Here are 11 crystals that contain sulfur with their effective electron mass and formation energy, all calculated with r2SCAN in VASP 6.6.1.

```
crystal     structure  electron mass (mₑ)  formation energy (eV/atom)
IrHS2             R3m                0.49                      −0.368
ZnSn2Pb3S6       P4mm                0.33                      −0.537
TaCu3S4         P-43m                1.21                      −0.734
ZrPtSn2S8        C2/m                0.42                      −0.760
Na2Se2S        Cmc2_1                0.40                      −0.770
Zn3HgS4        P6_3mc                0.17                      −0.772
Zn6TeS5            C2                0.19                      −0.882
MgZn3S4            Pm                0.22                      −1.140
Mg3Zn3Se5S         Cm                0.17                      −1.154
Zr4Se7S            C2                0.94                      −1.272
Ba3In2S3O3       Imm2                0.42                      −1.936
```

I see no clear relation between the formation energy and the effective electron mass in this table. The calculations do not tell us whether every one of these crystals can be made, and some are known only on paper.